**Calculated electron affinity, band gap and ionisation energy for films that contain lead**

The following electron affinity, band gap and ionisation energy of 10 films that contain lead were calculated with VASP at the PBE level.

```
crystal              crystal structure                    film  electron affinity (eV)  band gap (eV)  ionisation energy (eV)
BaAu2PbO4(010)                    C2/m                   7.6 Å                   4.603          0.202                     4.8
SiPb(11-20)                   wurtzite                   4.4 Å                   4.297          0.452                     4.7
Mg3SnPb2Se6(010)                  C2/m                  18.5 Å                   3.667          0.409                     4.1
SnPb4Se5(100)                   I4/mmm                   8.8 Å                   3.643          0.886                     4.5
Pb2SeS(100)                       Pmmn                   8.6 Å                   3.400          1.269                     4.7
Pb4TeSeS2(11-20)                   R3m                   4.4 Å                   3.239          1.589                     4.8
Sr3Ge2PbCl12(11-20)                  –  8 Å, Ge at the surface                   3.120          3.273                     6.4
Pb4SeS3(11-20)                    R-3m                   4.3 Å                   3.091          1.726                     4.8
Sr3Ca2PbCl12(11-20)                  –  8 Å, Ca at the surface                   2.142          3.977                     6.1
TiSnPb2O6(100)                    I4/m                   5.7 Å                   2.060          2.431                     4.5
```

The band gap ranges from 0.202 eV for BaAu2PbO4(010) to 3.977 eV for Sr3Ca2PbCl12(11-20). In general, the electron affinity is smaller where the band gap is larger. Compare SiPb(11-20) with Mg3SnPb2Se6(010): the band gap is 0.452 eV against 0.409 eV, while the electron affinity is 4.297 eV against 3.667 eV, so the electron affinity of SiPb(11-20) is larger despite its larger band gap.